# Band gap and effective hole mass of crystals that contain phosphorus

The band gap and effective hole mass of 14 crystals that contain phosphorus were calculated with PBE+D4 in CP2K 2026.2 and are tabulated below. Before these calculations, the structures were relaxed with PBE. The mean atomic mass is not a calculated result but follows from the chemical formula.

| crystal | structure | band gap (eV) | mean atomic mass (u) | hole mass (mₑ) |
|---|---|---|---|---|
| Ga2InAsP2 | Imm2 | 0.4 | 65.19 | 0.10 |
| Ga3As2P | Imm2 | 0.5 | 65.00 | 0.09 |
| B4SbAs2P | Pmm2 | 0.7 | 43.23 | 0.26 |
| Al6SbAsP4 | Cm | 0.7 | 40.21 | 0.28 |
| Al4SbAsP2 | Cm | 0.9 | 45.82 | 0.25 |
| Al2Ga5InP8 | Cm | 1.2 | 47.82 | 0.28 |
| Al4Ga4As3P5 | Cm | 1.3 | 47.90 | 0.23 |
| Al2InP3 | P3m1 | 1.4 | 43.62 | 0.30 |
| Al2GaAs2P | Imm2 | 1.5 | 50.75 | 0.22 |
| Al3As2P | Imm2 | 1.5 | 43.63 | 0.27 |
| Al3As2P | C222 | 1.5 | 43.63 | 0.27 |
| Al3As2P | C222_1 | 1.6 | 43.63 | 0.27 |
| Al3AsP2 | P3m1 | 1.7 | 36.30 | 0.38 |
| AlGa4P5 | Imm2 | 1.7 | 46.07 | 0.23 |

In most cases the effective hole mass is smaller where the mean atomic mass is higher. Although the mean atomic mass of Al2Ga5InP8 is higher than that of B4SbAs2P (47.82 u against 43.23 u), its effective hole mass is larger (0.28 mₑ against 0.26 mₑ). The largest effective hole mass, 0.38 mₑ, belongs to Al3AsP2, the smallest, 0.09 mₑ, to Ga3As2P.